Films with (0001) faces: calculated electron affinity and surface energy

The electron affinity and surface energy given below for 11 films with (0001) faces were obtained from PBE calculations performed with VASP.

| crystal | crystal structure | film | electron affinity (eV) | surface energy (J/m²) |
|---|---|---|---|---|
| Y2O3(0001) | R-3c | 15.2 Å | 1.2 | 1.4 |
| La2O3(0001) | P-3m1 | 18.5 Å | 1.6 | 0.6 |
| MgTiO3(0001) | R-3 | 14.0 Å | 2.0 | 1.8 |
| MgSnO3(0001) | R-3 | 19.0 Å | 3.4 | 0.8 |
| LaCl3(0001) | P6_3/m | 8.8 Å | 3.6 | 0.3 |
| InCu3O2(0001) | R-3m | 9.8 Å | 4.2 | 0.1 |
| NaMo3Se3(0001) | P6_3/m | 4.5 Å | 4.2 | 0.9 |
| SiO2(0001) | P3_121 | 7.4 Å | 4.9 | 2.2 |
| In2O3(0001) | R-3c | 9.8 Å | 5.1 | 1.0 |
| SnO2(0001) | P3_221 | 10.6 Å | 5.7 | 0.5 |
| TiNiO3(0001) | R-3 | 13.8 Å | 6.8 | 1.4 |

Across the table, the electron affinity is largest for TiNiO3(0001) (6.8 eV) and smallest for Y2O3(0001) (1.2 eV). The surface energy and the electron affinity do not appear to be correlated in any obvious way for these crystals.